Below are density of states near the Fermi level and work function of 15 films that contain palladium, all computed with PBE in VASP 6.6.1. The geometries come from an earlier relaxation with PBEsol.

\begin{tabular}{lrrrr}
\hline
crystal & crystal structure & film & DOS within 0.2 eV of the Fermi level (states/eV per atom) & work function (eV) \\
\hline
TiZn2Pd(110) & P4/mmm & 8.5 Å & 0.88 & 4.28 \\
InAuPdSn(11-20) & P3m1 & 8.4 Å & 0.51 & 4.30 \\
TiPdSi2(110) & Pmc2\_1 & 8.8 Å & 0.56 & 4.46 \\
PdTeSe(11-20) & P3m1 & 9.7 Å & 0.32 & 4.54 \\
PdPtGe2(100) & Pmn2\_1 & 5.5 Å & 0.47 & 4.54 \\
GaPd2Sb(100) & Pmn2\_1 & 7.4 Å & 0.45 & 4.54 \\
NiPdGe2(100) & Pmn2\_1 & 8.8 Å & 0.49 & 4.59 \\
Fe2CoPd(110) & P4/mmm & 3.8 Å & 0.92 & 4.62 \\
NiPd(11-20) & R-3m & 4.0 Å & 1.74 & 4.64 \\
PdTe2(11-20) & CdI2 type & 10.1 Å & 0.49 & 4.70 \\
PdSe2(100) & Pa-3 & 12.4 Å & 0.46 & 4.82 \\
PdPtSi2(100) & Pmn2\_1 & 10.6 Å & 0.33 & 4.84 \\
CrPdSbP(10-10) & – & 7 Å, P at the surface & 0.57 & 4.84 \\
Fe2PdPt(110) & Pmmm & 8.7 Å & 0.89 & 4.89 \\
Ni3Pd(110) & – & 8 Å, Pd at the surface & 1.69 & 5.06 \\
\hline
\end{tabular}

The largest work function belongs to Ni3Pd(110) (5.06 eV), the smallest to TiZn2Pd(110) (4.28 eV). Work function and density of states near the Fermi level are not clearly related in these data. The work function of Fe2CoPd(110) (4.62 eV) is close to that of NiPd(11-20) (4.64 eV). Their densities of states near the Fermi level, 0.92 states/eV per atom and 1.74 states/eV per atom, are not.